For this table we calculated the change in volume per atom and distance to the site's neighbours of 12 hafnium-doped crystals, using CHGNet 0.3.0 as implemented in the chgnet package.

| crystal | crystal structure | defect | change in volume (%) | mean distance to neighbours (Å) |
|---|---|---|---|---|
| TiTa2NiO8 | Imm2 | Hf-doped, cell of 36 atoms | 0.545 | 2.0786 |
| Ti3NbN4 | R-3m | Hf-doped, cell of 32 atoms | 0.488 | 2.2104 |
| Ti2NbAl9 | C2/m | Hf-doped, cell of 36 atoms | 0.836 | 2.8854 |
| CaTa4O11 | P6_322 | Hf-doped, cell of 32 atoms | 0.920 | 2.0833 |
| Ti5Sn3 | P6_3/mcm | Hf-doped, cell of 32 atoms | 1.002 | 3.2453 |
| ZrTiSi4 | P2_1/m | Hf-doped, cell of 24 atoms | -0.350 | 2.8189 |
| Li2TaNbO6 | R-3 | Hf-doped, cell of 40 atoms | 0.925 | 2.0716 |
| NbPO5 | P4/nmm | Hf-doped, cell of 28 atoms | 0.418 | 2.0235 |
| Si3N4 | I-43d | Hf-doped, cell of 28 atoms | 4.541 | 2.0368 |
| TiAlAs | Fdd2 | Hf-doped, +2.4% biaxial strain in the (001) plane, cell of 24 atoms | 0.614 | 2.8799 |
| V3Pt | Pm-3n | Hf-doped, cell of 32 atoms | 1.686 | 2.8798 |
| Na2TaNbO6 | R3 | Hf-doped, cell of 40 atoms | 1.428 | 2.0981 |

If you compare change in volume per atom with distance to the site's neighbours row by row, no consistent trend shows up. The change in volume per atom spans from -0.350 % for Hf-doped ZrTiSi4 up to 4.541 % for Hf-doped Si3N4. Grouping the rows helps here: the crystals that contain titanium, 6 in all, have a mean change in volume per atom of 0.522 %, and the others have a mean of 1.653 %.